# Calculated densities for crystals of three elements

Here we look at 10 crystals of three elements. The table shows their densities. We calculated these values with r2SCAN, using VASP 6.6.1. The mean atomic mass was not computed by the program. It is simply worked out from the formula.

```
crystal,structure,mean atomic mass (u),density (g/cm³)
SrCd2Si2,P-3m1,73.7,4.8
Cu2SnS3,Imm2,57.0,4.7
GaIn2P3,I-4m2,65.4,4.6
La3GaBr3,Pm-3m,103.7,5.2
Al2InAs3,I-4m2,65.6,4.4
AlInO3,P6_3/mmc,38.0,5.8
NbSiC2,P6_3mc,36.3,4.9
VFeO4,Cmmm,28.5,5.1
Mg3CdO4,Pm-3m,31.2,4.9
KLiO,half-Heusler,20.7,2.1
```

The density is highest for AlInO3. Its value is 5.8 g/cm³. The density is lowest for KLiO. Its value is 2.1 g/cm³. We looked for a connection between the density and the mean atomic mass. In this table, none is clearly visible. Compare La3GaBr3 and VFeO4. Their density is almost the same, 5.2 g/cm³ and 5.1 g/cm³. Their mean atomic mass is clearly different, 103.7 u and 28.5 u.